Listed below are the mean nearest-neighbour distance and minimum direct gap of 8 crystals of three elements. None of the values is taken from experiment: each was calculated with PBEsol, with VASP used for the runs.

| crystal | structure | mean nearest-neighbour distance (Å) | minimum direct gap (eV) |
|---|---|---|---|
| LaNbO4 | I4_1/a | 1.969 | 4.2 |
| ScAl7N8 | Cm | 1.898 | 3.9 |
| TiTe2O6 | P2_1/c | 1.902 | 3.0 |
| BaTiO3 | P3m1 | 2.109 | 2.1 |
| BaTiO3 | C222_1 | 2.084 | 2.0 |
| LiCuI2 | Pmn2_1 | 2.617 | 2.0 |
| LuAlP2 | P3m1 | 2.433 | 1.7 |
| Na2PtCl6 | Fm-3m | 2.540 | 1.6 |

At one end of the range lies LiCuI2, whose mean nearest-neighbour distance of 2.617 Å is the largest in the table. At the other end lies ScAl7N8, with 1.898 Å. The minimum direct gap and the mean nearest-neighbour distance are seen to move in opposite directions in most cases, so that crystals with a larger minimum direct gap tend to show a smaller mean nearest-neighbour distance. Exceptions do occur. For LiCuI2, a minimum direct gap of 2.0 eV is found together with a mean nearest-neighbour distance of 2.617 Å, and for LuAlP2, a minimum direct gap of 1.7 eV together with a mean nearest-neighbour distance of 2.433 Å. Thus LiCuI2 has the larger minimum direct gap, but its mean nearest-neighbour distance is larger.